The table lists volume per atom, bulk modulus and Young's modulus for 18 crystals that contain cobalt. All values were calculated with PET-OMat-S in UPET.

| crystal | volume per atom (Å³) | bulk modulus (GPa) | Young's modulus (GPa) |
|---|---|---|---|
| Co2Ni4PdPt (P2/m) | 12.1 | 177.78 | 239.06 |
| CoAgAs4 (P2_1/c) | 18.0 | 94.08 | 111.25 |
| Co2Ni3Si10 (C2/m) | 13.0 | 148.93 | 129.08 |
| TiCoF6 (P4/mmm) | 15.4 | 74.07 | 84.87 |
| CoPd5Ge3 (Amm2) | 14.9 | 152.23 | 110.11 |
| Al3Ga3CoNiPt2 (Pm) | 15.2 | 132.13 | 160.32 |
| Co7Pd3 (P3m1) | 12.4 | 179.47 | 208.21 |
| HfCoNiSi2 (F222) | 13.4 | 178.53 | 205.15 |
| MnCr2CoB2 (Cm) | 9.0 | 251.57 | 369.10 |
| CoRu4 (P-3m1) | 13.3 | 265.76 | 391.41 |
| CoReGe2 (P2_1) | 14.1 | 169.29 | 190.77 |
| CoNi3Au2Sn2 (Fmmm) | 14.8 | 147.41 | 135.36 |
| Fe2CoNi (R-3m) | 11.2 | 166.49 | 130.97 |
| Al8Fe4CoNi3 (Pm-3m) | 11.7 | 173.44 | 267.80 |
| Co3Ge (Cu3Au type) | 11.4 | 168.64 | 141.41 |
| HfCo2WSi2 (Pmc2_1) | 13.4 | 214.10 | 297.11 |
| FeCoPt2 (Cmmm) | 13.8 | 136.32 | 226.50 |
| MnFe4Co3 (Im-3m) | 11.3 | 195.34 | 232.10 |

Sorting by bulk modulus roughly reverses the order by volume per atom. The crystals with a higher bulk modulus mostly show a smaller volume per atom. The trend fails for HfCo2WSi2 and Fe2CoNi. By bulk modulus, HfCo2WSi2 is ahead: 214.10 GPa against 166.49 GPa. By volume per atom, the result is larger for HfCo2WSi2: 13.4 Å³ against 11.2 Å³. CoAgAs4 has the largest volume per atom in the table: 18.0 Å³. MnCr2CoB2 has the smallest: 9.0 Å³.

These are calculated crystals. Some have not been made and exist only on paper. The calculations do not show which can be.